## Worked example: net spin moments per atom of crystals that contain nickel

For this exercise we take 13 crystals that contain nickel and tabulate their net spin moments per atom, values that were calculated with PBE using Quantum ESPRESSO 7.5. We start from structures that had already been relaxed with PBEsol. The mean atomic mass is simply obtained from the formula of each crystal, not from the calculations.

| crystal | mean atomic mass (u) | net moment per atom (μB) |
|---|---|---|
| FeCo2Ni5 (Pm) | 58.40 | 1.135 |
| BaNi2Bi2O8 (R-3) | 61.59 | 0.127 |
| Fe3NiB4 (Pmn2_1) | 33.68 | 0.301 |
| Y3Ni13B2 (P6/mmm) | 58.41 | 0.013 |
| CoNi2Pt (P2/m) | 92.85 | 0.861 |
| ZnNi2O4 (Imma) | 35.25 | 0.115 |
| FeCo2Ni2Pd3 (Pm) | 76.29 | 1.101 |
| Fe2Ni3Pt3 (P4mm) | 109.13 | 1.146 |
| NiF2 (rutile) | 32.23 | 0.000 |
| NiPd (P4/mmm) | 82.56 | 0.553 |
| Sr2NiTeO6 (I4/m) | 45.75 | 0.200 |
| FeCoNiPd (Pmmm) | 69.97 | 1.393 |
| Zn2NiO3 (Imm2) | 39.57 | 0.000 |

As a rule, though not without exceptions, a higher mean atomic mass goes together with a larger net spin moment per atom in this table. One exception is Y3Ni13B2 compared with Fe3NiB4. Its mean atomic mass of 58.41 u exceeds the 33.68 u of Fe3NiB4, while its net spin moment per atom of 0.013 μB is smaller than the 0.301 μB of Fe3NiB4. For the 4 crystals that contain cobalt, the net spin moment per atom averages 1.123 μB, whereas the remaining crystals have a mean of 0.273 μB. Although the mean atomic mass of FeCo2Ni5 (58.40 u) is close to that of Y3Ni13B2 (58.41 u), the two crystals differ clearly in net spin moment per atom, with 1.135 μB and 0.013 μB.